The table below gives the effective electron mass and Young's modulus of 18 crystals of three elements. All values come from PBEsol calculations carried out in VASP 6.6.1.

| crystal | electron mass (mₑ) | Young's modulus (GPa) |
|---|---|---|
| MgZnS2 (R3m) | 0.194 | 64.3 |
| Mg3HgS4 (P-4m2) | 0.226 | 47.3 |
| Zn3SeS2 (I-4m2) | 0.140 | 84.1 |
| SrMg2Bi2 (P-3m1) | 0.037 | 58.1 |
| Al4Sb3P (Pmm2) | 0.207 | 81.2 |
| Mg2Pt3O8 (R-3m) | 0.878 | 117.2 |
| NaLi5Sb2 (P3m1) | 0.310 | 49.9 |
| K3SF (Pm-3m) | 0.325 | 39.6 |
| ZnCd2S3 (I-4m2) | 0.131 | 57.6 |
| AlAuS2 (P6_3/mmc) | 0.295 | 83.8 |
| AlInO3 (P6_3/mmc) | 0.266 | 237.0 |
| Al5GaN6 (P31m) | 0.289 | 294.8 |
| SiPb6O8 (F-43m) | 0.434 | 53.9 |
| K4CdP2 (R-3m) | 0.265 | 22.5 |
| NbAlC2 (P6_3mc) | 0.497 | 158.2 |
| CsInSe2 (I4/mcm) | 0.224 | 28.9 |
| KMgP (P4/nmm) | 0.199 | 53.0 |
| NaHO (Pbcm) | 0.428 | 50.9 |

Mg2Pt3O8 shows the largest effective electron mass in the table (0.878 mₑ), while SrMg2Bi2 shows the smallest (0.037 mₑ). We find no clear connection between the Young's modulus and the effective electron mass of these crystals. A mean effective electron mass of 0.502 mₑ characterizes the 4 crystals that contain oxygen, compared with 0.238 mₑ for the others.